This table gathers the transverse speed of sound and Poisson's ratio of 18 crystals of three elements, all computed at the MACE-MPA-0 level with MACE 0.3.16.

| crystal | transverse speed of sound (km/s) | Poisson's ratio |
|---|---|---|
| FeNi2Mo (Pmmm) | 3.076 | 0.3066 |
| NbAlO4 (C2/m) | 4.163 | 0.3069 |
| Al3In2As5 (Imm2) | 2.490 | 0.3167 |
| Zn3PbSe4 (Pm-3m) | 2.160 | 0.2854 |
| Al8Cu3Ag (C222) | 2.601 | 0.3585 |
| Al6Cu2Ru (I4/mmm) | 3.016 | 0.3214 |
| CaY2Se4 (spinel) | 1.382 | 0.4156 |
| Mo2AsP (P-6m2) | 3.929 | 0.2525 |
| WMoN2 (Pmm2) | 4.027 | 0.2937 |
| Al2NiRu (Heusler) | 3.609 | 0.3003 |
| Cd3SeS2 (P-3m1) | 2.162 | 0.3101 |
| AlCu2Mo (P4/mmm) | 2.690 | 0.3566 |
| In3Au3Sb2 (Pmm2) | 0.926 | 0.4271 |
| CoCu2Pt (P2/m) | 2.388 | 0.3227 |
| V2ZnAl5 (Cmmm) | 4.000 | 0.2497 |
| MoTeO6 (P4mm) | 4.382 | 0.2496 |
| In4Si3O12 (I-43d) | 2.610 | 0.2995 |
| HfNbC2 (Fd-3m) | 4.333 | 0.2383 |

The table points to an inverse tendency: the transverse speed of sound mostly declines as the Poisson's ratio grows. The trend fails for Al6Cu2Ru against Zn3PbSe4: Al6Cu2Ru leads in Poisson's ratio (0.3214 against 0.2854), but its transverse speed of sound is higher (3.016 km/s against 2.160 km/s). Also at odds with the trend are AlCu2Mo and Cd3SeS2. The Poisson's ratio of AlCu2Mo, 0.3566, is higher than that of Cd3SeS2, 0.3101, whereas the transverse speed of sound of AlCu2Mo, 2.690 km/s, is higher than the 2.162 km/s found for Cd3SeS2. The spread in Poisson's ratio is bounded by HfNbC2, at 0.2383, and In3Au3Sb2, at 0.4271. Similar Poisson's ratios of 0.2937 and 0.2995 conceal a clear difference in transverse speed of sound between WMoN2 and In4Si3O12: 4.027 km/s compared with 2.610 km/s.